The table below lists 6 crystals of three elements with their longitudinal speed of sound, lattice thermal conductivity at 300 K and Poisson's ratio, all calculated with PET-OMAD-S in UPET.

\begin{tabular}{lrrrr}
\hline
crystal & structure & longitudinal speed of sound (km/s) & lattice thermal conductivity at 300 K (W/(m K)) & Poisson's ratio \\
\hline
Sr2CaO3 & P-3m1 & 6.2 & 5.70 & 0.2389 \\
Si7PbC8 & F-43m & 9.0 & 90.04 & 0.2149 \\
GaInAs2 & P-4m2 & 4.2 & 15.67 & 0.2840 \\
ZnCd3S4 & P-43m & 4.4 & 11.71 & 0.3503 \\
Ga3In2P5 & R3m & 5.2 & 27.02 & 0.2852 \\
HgCdTe2 & P3m1 & 2.8 & 1.29 & 0.3654 \\
\hline
\end{tabular}

The Poisson's ratio ranges from 0.2149 for Si7PbC8 up to 0.3654 for HgCdTe2. The Poisson's ratio and the longitudinal speed of sound tend to move in opposite directions in this table. Compare ZnCd3S4 with GaInAs2: at 0.3503 against 0.2840, the Poisson's ratio of ZnCd3S4 is higher, while its longitudinal speed of sound of 4.4 km/s is higher than the 4.2 km/s of GaInAs2.